Using RPBE+D3 in GPAW 26.7.0, we calculated the Debye temperature, elastic constant C44, elastic constant C11 and elastic constant C12 of 8 crystals of two elements, and the results are collected in the table below.

| crystal | structure | elastic Debye temperature (K) | C44 (GPa) | C11 (GPa) | C12 (GPa) |
|---|---|---|---|---|---|
| CdTe | wurtzite | 137.8 | 9 | 48 | 29.50 |
| GaSb | zinc blende | 250.3 | 38 | 76 | 34.94 |
| AlSb | zinc blende | 286.3 | 39 | 80 | 39.34 |
| InP | wurtzite | 285.4 | 25 | 104 | 43.69 |
| GaAs | zinc blende | 325.2 | 53 | 103 | 47.80 |
| AlAs | zinc blende | 385.9 | 53 | 107 | 53.35 |
| GaP | zinc blende | 421.2 | 64 | 126 | 59.27 |
| GaN | zinc blende | 581.3 | 135 | 252 | 144.55 |

Where the Debye temperature is higher, the elastic constant C12 is usually higher as well. The trend is not without exceptions. The Debye temperature of AlSb is higher than that of InP, 286.3 K compared with 285.4 K, but the elastic constant C12 of AlSb is lower: 39.34 GPa against 43.69 GPa. Averaged over the 4 crystals that contain gallium, the Debye temperature is 394.5 K. For the others, it is 273.9 K. For Debye temperature, GaN sits at the upper end of the table with 581.3 K and CdTe at the lower end with 137.8 K. Where only one element changes, going down a group of the periodic table, the Debye temperature drops each time (GaN 581.3 K, GaP 421.2 K, GaAs 325.2 K, GaSb 250.3 K).